The table lists the formation energy and density of 11 crystals of three elements, as calculated with PBEsol in VASP 6.6.1.

```
crystal   structure  formation energy (eV/atom)  density (g/cm³)
Al2Cl5F      I4/mmm                     -1.6057             2.33
MgGeO2           Pm                     -1.8007             3.85
Al3GaSb4       Pmm2                      0.1336             4.77
LiAgF2        I-42d                     -1.8738             5.11
WSO2           Cmmm                     -1.2351             5.62
AlInTe3         R-3                     -0.2793             5.98
Ni5CuO8       F-43m                     -0.8807             6.18
BaZn2As2     I4/mmm                     -0.6606             6.25
ZrCu2N2       P-3m1                     -0.5315             7.60
NiIr3Si8       Pmmm                     -0.5536             8.11
Hf4NbN5        R-3m                     -1.8352            13.05
```

No clear relation between the density and the formation energy is seen in this table. The mean density is 4.36 g/cm³ for the 3 crystals that contain aluminium and 6.97 g/cm³ for all others.